## Computed distance to the site's neighbours, change in volume per atom and substitution energy, point defects in crystals that contain nitrogen

SevenNet was used with SevenNet-0 to calculate the distance to the site's neighbours, change in volume per atom and substitution energy of the 10 point defects in crystals that contain nitrogen tabulated below.

| crystal | crystal structure | defect | mean distance to neighbours (Å) | change in volume (%) | substitution energy (eV) |
|---|---|---|---|---|---|
| Si2N2O | Cmc2_1 | F-doped, cell of 30 atoms | 1.842 | 1.0 | 1.70 |
| Si5GeN8 | R-3m | Sb-doped, cell of 56 atoms | 2.020 | 2.4 | 3.95 |
| Nb3CN2 | P-6m2 | W-doped, cell of 24 atoms | 2.235 | -0.7 | 1.22 |
| YInN2 | Imm2 | Cd-doped, cell of 32 atoms | 2.483 | -0.8 | 3.97 |
| AlGaIn5N7 | R3m | C-doped, cell of 42 atoms | 2.178 | 0.5 | 2.49 |
| ScInN2 | Pmn2_1 | S-doped, cell of 32 atoms | 2.474 | 2.7 | -0.39 |
| Ga3AlN4 | P3m1 | C-doped, cell of 32 atoms | 1.956 | 0.6 | 2.94 |
| Mg2SiSnN4 | I-4 | Ge-doped, cell of 32 atoms | 1.907 | -2.4 | -0.84 |
| Sc2Al3GaN6 | Amm2 | O-doped, cell of 24 atoms | 2.200 | 0.1 | -2.33 |
| Mg2AlIN2 | I-4m2 | Co-doped, cell of 30 atoms | 1.963 | -0.7 | 2.33 |

At 2.7 %, the change in volume per atom of S-doped ScInN2 is the largest in the table, whereas that of Ge-doped Mg2SiSnN4, at -2.4 %, is the smallest. The substitution energy of a crystal here gives little indication of its change in volume per atom. Sb-doped Si5GeN8 and Cd-doped YInN2 have nearly the same substitution energy (3.95 eV and 3.97 eV) but clearly different values of change in volume per atom (2.4 % and -0.8 %).

All defects are neutral, and their energies refer to atoms exchanged with the pure elements.